**Data set: density and lattice parameter c of crystals of space group Pmm2**

Each row of the table corresponds to one of 6 crystals of space group Pmm2 and gives its density and lattice parameter c. The values were calculated with HSEsol using the unnamed code.

| crystal | density (g/cm³) | c (Å) |
|---|---|---|
| HfTa2NbN4 | 13.297 | 5.1109 |
| Ta2NbRuN4 | 12.176 | 5.0409 |
| Ta2NbVN4 | 11.698 | 4.9637 |
| TiTa2NbN4 | 11.333 | 5.0304 |
| NiIrSi2 | 10.491 | 4.8900 |
| NiPdSi2 | 7.391 | 4.8811 |

Looking at the lattice parameter c and the density side by side, the two tend to increase together: a larger lattice parameter c mostly comes with a higher density. An example that runs the other way is TiTa2NbN4, whose lattice parameter c of 5.0304 Å is larger than the 4.9637 Å of Ta2NbVN4, while its density, 11.333 g/cm³, is lower than the 11.698 g/cm³ found for Ta2NbVN4. Of all entries, HfTa2NbN4 has the largest lattice parameter c, at 5.1109 Å, while NiPdSi2 has the smallest lattice parameter c, at 4.8811 Å. NiIrSi2 and NiPdSi2 have nearly the same lattice parameter c, 4.8900 Å and 4.8811 Å, but clearly different densities, 10.491 g/cm³ and 7.391 g/cm³. Calculations of this kind do not show whether all of these crystals can actually be made, and some of them exist only on paper.